**Point defects in crystals that contain nickel compared by change in volume per atom and distance to the site's neighbours**

The following table gathers the change in volume per atom and distance to the site's neighbours of 8 point defects in crystals that contain nickel. All values come from calculations with MACE-MPA-0, carried out in MACE 0.3.16.

| crystal | crystal structure | defect | change in volume (%) | mean distance to neighbours (Å) |
|---|---|---|---|---|
| Al5Ni3 | P4/mmm | 8.33% Au | 2.44 | 2.81 |
| TiNiSi2 | Pmmm | 12.5% Ta, +1.5% biaxial strain in the (010) plane | 0.55 | 2.67 |
| GaNi | CsCl type | Li-doped, cell of 32 atoms | 0.49 | 2.56 |
| Ni3Cu2AgSn2 | Cmmm | 12.5% Zn | 0.49 | 2.71 |
| FeCo2NiB2 | Cm | Al-doped, cell of 36 atoms | 0.43 | 2.50 |
| FeNi3 | Cu3Au type | Cr-doped, cell of 32 atoms | 0.27 | 2.51 |
| Ni2SiGe | Pmc2_1 | 12.5% Co | 0.09 | 2.52 |
| NiSi | Pnma | 12.5% Fe | -0.47 | 2.47 |

The table suggests that the change in volume per atom generally follows the distance to the site's neighbours: crystals whose distance to the site's neighbours is larger mostly have a change in volume per atom that is larger too. The tendency does not hold for Ni2SiGe with 12.5% Co and Al-doped FeCo2NiB2. With a larger distance to the site's neighbours (2.52 Å against 2.50 Å), Ni2SiGe with 12.5% Co still has a smaller change in volume per atom (0.09 % against 0.43 %).